**Calculated Fermi velocity and density: crystals of space group I4/mmm that contain gold**

For 9 crystals of space group I4/mmm that contain gold, we calculated the Fermi velocity and density with HSE06, using the unnamed code. The results are collected in the table.

| crystal | mean Fermi velocity (×10⁵ m/s) | density (g/cm³) |
|---|---|---|
| AuPt3 | 4.09 | 20.698 |
| AuPt2 | 4.97 | 20.442 |
| Au3Pd | 11.78 | 17.172 |
| AgAu3 | 14.79 | 16.517 |
| InAu3 | 13.40 | 15.927 |
| AlAu2 | 13.04 | 14.197 |
| InCuAu2 | 16.02 | 13.845 |
| Ag3Au | 14.88 | 12.252 |
| Cu3Au | 13.27 | 11.958 |

If you compare the Fermi velocity and the density column, you will see that a higher Fermi velocity mostly goes with a lower density. One exception is AgAu3, whose Fermi velocity of 14.79 ×10⁵ m/s is higher than the 13.04 ×10⁵ m/s of AlAu2, whilst its density, 16.517 g/cm³, is higher than 14.197 g/cm³. Of all crystals in the table, AuPt3 has the highest density (20.698 g/cm³), and Cu3Au has the lowest density (11.958 g/cm³).